Here we consider 10 films with (11-20) faces and report their work function, mean nearest-neighbour distance and surface energy, which were calculated at the LDA level with VASP 6.6.1.

```
crystal            crystal structure   film  work function (eV)  mean nearest-neighbour distance (Å)  surface energy (J/m²)
CoNiSi4(11-20)                  R-3m  3.7 Å               4.922                                2.263                    1.8
Ni2PdPtSi2(11-20)               P3m1  7.7 Å               5.137                                2.316                    1.9
VTl2CS(11-20)                  P-6m2  6.8 Å               3.720                                2.341                    0.4
Al5Ni2(11-20)                   R-3m  5.6 Å               4.442                                2.390                    1.5
Al3CoAu(11-20)                  P3m1  6.1 Å               4.837                                2.422                    1.7
Al3NiPd(11-20)                  P3m1  8.1 Å               4.839                                2.426                    1.8
CoIr(11-20)                     R-3m  6.5 Å               4.989                                2.459                    3.3
ZnPd(11-20)                     R-3m  8.5 Å               4.876                                2.528                    1.7
SnPbSb2(11-20)                   R3m  8.3 Å               4.100                                2.886                    0.4
SnPbTe2(11-20)                  R-3m  6.7 Å               4.474                                3.065                    0.6
```

On the whole, the work function is larger where the surface energy is higher, although the trend is not strict. An example of an exception is provided by Al5Ni2(11-20) and SnPbTe2(11-20). The surface energy is higher for Al5Ni2(11-20) (1.5 J/m²) than for SnPbTe2(11-20) (0.6 J/m²), but the work function is smaller for Al5Ni2(11-20), at 4.442 eV against 4.474 eV.